# Crystals of three elements: Poisson's ratio, elastic constant C11 and c-axis thermal expansion coefficient at 300 K

The table lists the Poisson's ratio, elastic constant C11 and c-axis thermal expansion coefficient at 300 K of 10 crystals of three elements, calculated with PBEsol in VASP.

```
crystal           Poisson's ratio  C11 (GPa)  c-axis thermal expansion coefficient at 300 K (×10⁻⁶/K)
BaClF (P4/nmm)             0.3122       78.3                                                    13.88
MgPbSe2 (R-3m)             0.2789       93.7                                                    18.59
SrMg2As2 (P-3m1)           0.2053      101.9                                                    16.37
In3AsP2 (P3m1)             0.2922      110.0                                                     4.66
In2PN (R3m)                0.3389      130.3                                                     4.00
SrAgP (P6_3/mmc)           0.2405      146.0                                                    18.60
NaInO2 (R-3m)              0.2532      221.8                                                    21.31
NaTiO2 (R-3m)              0.2315      291.1                                                    16.34
TaW2Mo (P4/mmm)            0.3059      449.4                                                     4.70
HfMoC2 (P-3m1)             0.2646      479.7                                                    10.79
```

Crystals with larger c-axis thermal expansion coefficients at 300 K mostly have lower Poisson's ratios. The trend does not always hold. NaInO2 has a larger c-axis thermal expansion coefficient at 300 K than SrMg2As2 (21.31 ×10⁻⁶/K against 16.37 ×10⁻⁶/K), yet its Poisson's ratio is higher: 0.2532 compared with 0.2053.